## Progress table: maximum shift of a host atom, density of states near the Fermi level, defect formation energy and outward shift of the neighbours of point defects in crystals that contain lutetium

In this round I calculated maximum shift of a host atom, density of states near the Fermi level, defect formation energy and outward shift of the neighbours for 8 point defects in crystals that contain lutetium using the unnamed plane-wave code with r2SCAN, and I list the values here.

| crystal | crystal structure | defect | max. shift of a host atom (Å) | DOS within 0.4 eV of the Fermi level (states/eV per atom) | defect formation energy (eV) | mean outward shift of neighbours (Å) |
|---|---|---|---|---|---|---|
| Lu2AlGaB8 | Amm2 | Ga-on-Lu antisite, cell of 24 atoms | 0.156 | 0.149 | 5.216 | 0.01 |
| LuYB4C4 | P4/m | C vacancy, cell of 39 atoms | 0.513 | 0.168 | 3.572 | 0.06 |
| Ba2LuCu3O6 | P4/mmm | O vacancy (5-fold site), cell of 47 atoms | 0.082 | 0.192 | 4.498 | −0.05 |
| ThLuAl6 | P-6m2 | Al vacancy (12-fold site), cell of 23 atoms | 0.045 | 0.344 | 1.722 | 0.00 |
| LaLuRh6B4 | P6/mmm | B vacancy (site 2 of 2), cell of 35 atoms | 0.135 | 0.367 | 0.711 | 0.11 |
| LuCu5 | F-43m | Cu-on-Lu antisite, cell of 24 atoms | 0.115 | 0.416 | 2.643 | −0.08 |
| LuInPd | P-62m | Pd vacancy (next to 6 In and 3 Lu), cell of 26 atoms | 0.313 | 0.532 | 1.453 | −0.09 |
| LuTiSi | P4/nmm | Si-on-Ti antisite, cell of 24 atoms | 0.174 | 0.742 | 0.213 | −0.04 |

- Of the crystals in the table, the Ga-on-Lu antisite in Lu2AlGaB8 has the highest defect formation energy (5.216 eV) and the Si-on-Ti antisite in LuTiSi the lowest defect formation energy (0.213 eV).
- On the whole, a lower density of states near the Fermi level is mostly found in the crystals whose defect formation energy is higher.
- The trend fails for the O vacancy in Ba2LuCu3O6 and the C vacancy in LuYB4C4. The O vacancy in Ba2LuCu3O6 leads in defect formation energy, 4.498 eV to 3.572 eV, and yet its density of states near the Fermi level of 0.192 states/eV per atom is higher than the 0.168 states/eV per atom of the C vacancy in LuYB4C4.

All defects I consider are neutral. Their energies refer to atoms exchanged with the pure elements.